The following table gives the elastic constant C13 and mean nearest-neighbour distance of 17 crystals of three elements, as calculated in VASP with r2SCAN.

| crystal | structure | C13 (GPa) | mean nearest-neighbour distance (Å) |
|---|---|---|---|
| InBiTe2 | R-3m | 22.57 | 3.209 |
| HgCdTe2 | P4/mmm | 33.67 | 3.035 |
| ThLaAg4 | P6/mmm | 51.78 | 2.969 |
| BaAlSi | P-6m2 | 21.64 | 2.856 |
| In4Sb3As | P-4m2 | 39.28 | 2.777 |
| Ti2Co3Ir3 | R-3m | 139.79 | 2.620 |
| AlIn2P3 | I-4m2 | 58.00 | 2.467 |
| Rh3Si2Se2 | R-3m | 86.36 | 2.443 |
| Ga3As2P | I-4m2 | 51.89 | 2.413 |
| Si6GeSn | R3m | 37.69 | 2.406 |
| Y3GaN4 | R-3m | 90.62 | 2.353 |
| Co3PtSi4 | R3 | 171.05 | 2.340 |
| Hf2SeN2 | P-3m1 | 95.36 | 2.277 |
| YAgO2 | R-3m | 79.19 | 2.112 |
| MgBi2O6 | P4_2/mnm | 100.76 | 2.085 |
| Al2PN | R3m | 61.93 | 2.025 |
| InCuO2 | R-3m | 110.47 | 1.924 |

In most cases, a larger mean nearest-neighbour distance goes together with a lower elastic constant C13. Compare Ti2Co3Ir3 and Al2PN: the mean nearest-neighbour distance is larger for Ti2Co3Ir3 (2.620 Å as opposed to 2.025 Å), yet the elastic constant C13 of Ti2Co3Ir3 is higher, at 139.79 GPa against 61.93 GPa. The highest elastic constant C13 in the table belongs to Co3PtSi4 (171.05 GPa), and the lowest belongs to BaAlSi (21.64 GPa).